This table gives calculated density, formation energy and volume per atom for 14 crystals that contain bismuth. The calculations used LDA and were run in CP2K.

```json
[
  {"crystal": "Ca6SiBiN2 (Fm-3m)", "density (g/cm³)": 3.903, "formation energy (eV/atom)": -1.0194, "volume per atom (Å³)": 21.5},
  {"crystal": "NaBiS2 (P4/mmm)", "density (g/cm³)": 5.584, "formation energy (eV/atom)": -0.7373, "volume per atom (Å³)": 22.0},
  {"crystal": "Ca3Ag3Bi2P (P-6)", "density (g/cm³)": 7.310, "formation energy (eV/atom)": -0.6964, "volume per atom (Å³)": 22.5},
  {"crystal": "Bi5SbS6 (P3m1)", "density (g/cm³)": 7.378, "formation energy (eV/atom)": -0.3012, "volume per atom (Å³)": 25.5},
  {"crystal": "VBiSe4 (Cmcm)", "density (g/cm³)": 5.758, "formation energy (eV/atom)": -0.2258, "volume per atom (Å³)": 27.7},
  {"crystal": "Bi2Sb2Te3Se3 (C2/m)", "density (g/cm³)": 7.173, "formation energy (eV/atom)": -0.2031, "volume per atom (Å³)": 29.7},
  {"crystal": "Bi8Te9 (R-3m)", "density (g/cm³)": 8.292, "formation energy (eV/atom)": -0.1832, "volume per atom (Å³)": 33.2},
  {"crystal": "Bi2PCl (P3m1)", "density (g/cm³)": 7.575, "formation energy (eV/atom)": -0.1785, "volume per atom (Å³)": 26.5},
  {"crystal": "Sn2BiSb3Te8 (Pm)", "density (g/cm³)": 6.899, "formation energy (eV/atom)": -0.1690, "volume per atom (Å³)": 31.5},
  {"crystal": "Ga2InBiN2 (P3m1)", "density (g/cm³)": 7.573, "formation energy (eV/atom)": -0.1601, "volume per atom (Å³)": 18.0},
  {"crystal": "Bi4SeS (P3m1)", "density (g/cm³)": 9.117, "formation energy (eV/atom)": -0.1486, "volume per atom (Å³)": 28.7},
  {"crystal": "V6BiSb3 (R3m)", "density (g/cm³)": 8.467, "formation energy (eV/atom)": -0.0614, "volume per atom (Å³)": 17.3},
  {"crystal": "In2Bi3Sb (P-6m2)", "density (g/cm³)": 9.389, "formation energy (eV/atom)": 0.0767, "volume per atom (Å³)": 28.8},
  {"crystal": "InBBi2 (R3m)", "density (g/cm³)": 8.717, "formation energy (eV/atom)": 0.5785, "volume per atom (Å³)": 25.9}
]
```

The formation energy mostly goes up with the density. Bi5SbS6 and Sn2BiSb3Te8 run the other way. The density of Bi5SbS6, at 7.378 g/cm³, is higher than the 6.899 g/cm³ of Sn2BiSb3Te8, yet the formation energy of Bi5SbS6 is lower, at -0.3012 eV/atom against -0.1690 eV/atom. Another exception is Ca3Ag3Bi2P compared with VBiSe4. Its density is higher, 7.310 g/cm³ against 5.758 g/cm³. Its formation energy, at -0.6964 eV/atom, is nonetheless lower than that of VBiSe4, at -0.2258 eV/atom.